For 12 crystals of four elements we calculated the density, band gap and mean nearest-neighbour distance with r2SCAN in VASP, and the results are gathered in the table below. The mean atomic mass in the table was not calculated but simply worked out from each formula.

\begin{tabular}{lrrrrr}
\hline
crystal & structure & density (g/cm³) & band gap (eV) & mean atomic mass (u) & mean nearest-neighbour distance (Å) \\
\hline
Ta4Nb2CN2 & P1 & 12.97 & 0.000 & 106 & 2.163 \\
Ni2Cu3Au4Sn3 & P3m1 & 11.91 & 0.000 & 121 & 2.593 \\
Al4NiPt2Ru & Cmmm & 10.20 & 0.000 & 82 & 2.554 \\
Co6Pd2Si7Ge & Pm & 6.97 & 0.000 & 52 & 2.283 \\
CsLuSeS & P2/m & 5.85 & 2.211 & 105 & 2.949 \\
CdAg2SiTe4 & I-4 & 5.70 & 0.990 & 108 & 2.642 \\
Ba2SrTi3O9 & Cm & 5.69 & 2.560 & 43 & 2.068 \\
AlGaCu2Te4 & I-4 & 5.57 & 0.964 & 92 & 2.593 \\
Cu2HgGeS4 & I-42m & 5.51 & 0.319 & 66 & 2.304 \\
In4SbAsP2 & R3m & 5.20 & 0.000 & 90 & 2.610 \\
YSc2AlO6 & R32 & 4.18 & 4.143 & 30 & 1.942 \\
NaLiMg2F6 & Amm2 & 3.12 & 8.182 & 19 & 1.999 \\
\hline
\end{tabular}

Sorting the table by mean atomic mass shows the mean nearest-neighbour distance mostly rising with it, so crystals with a higher mean atomic mass usually have a larger mean nearest-neighbour distance. Ta4Nb2CN2 and Al4NiPt2Ru break the pattern: Ta4Nb2CN2 has the higher mean atomic mass of the two (106 u versus 82 u), and still its mean nearest-neighbour distance (2.163 Å) is smaller than that of Al4NiPt2Ru (2.554 Å). Looking at the mean nearest-neighbour distance, the values span from 1.942 Å for YSc2AlO6 to 2.949 Å for CsLuSeS. Although the mean atomic mass of Ta4Nb2CN2 (106 u) is almost equal to that of CsLuSeS (105 u), the two crystals differ markedly in mean nearest-neighbour distance: 2.163 Å against 2.949 Å.

Not every crystal here is necessarily one that can be made. Calculations of this kind do not settle that question, and some entries exist only on paper.